## Overview of elastic constant C12 and Poisson's ratio in crystals that contain oxygen

This table collects calculated elastic constant C12 and Poisson's ratio for 10 crystals that contain oxygen, obtained with MACE-MPA-0 in MACE 0.3.16.

```
crystal      structure  C12 (GPa)  Poisson's ratio
CaZnO2             R3m       73.4           0.3896
NaNdZr2O6        Fm-3m       82.7           0.2952
AlGaO3             R3m      193.6           0.2926
Al4CdCuO8        F-43m      141.9           0.3224
KHf2BiO6        P4/mmm       88.8           0.3284
BaZrSeO2        P4/mmm       97.1           0.2686
NaLaTi2O6       P4/mmm      100.6           0.2839
Ta2ZnO6       P4_2/mnm      142.1           0.3007
PdRh2O4         spinel      160.9           0.4586
Ba4Sn5PbO15     P4/mmm       79.7           0.2476
```

The highest elastic constant C12 in the table belongs to AlGaO3 (193.6 GPa), the lowest to CaZnO2 (73.4 GPa). The data give no sign of a clear connection between Poisson's ratio and elastic constant C12. With 0.2952 and 0.3007, the Poisson's ratio of NaNdZr2O6 and Ta2ZnO6 is almost equal. Their elastic constant C12 differs clearly, 82.7 GPa for NaNdZr2O6 and 142.1 GPa for Ta2ZnO6.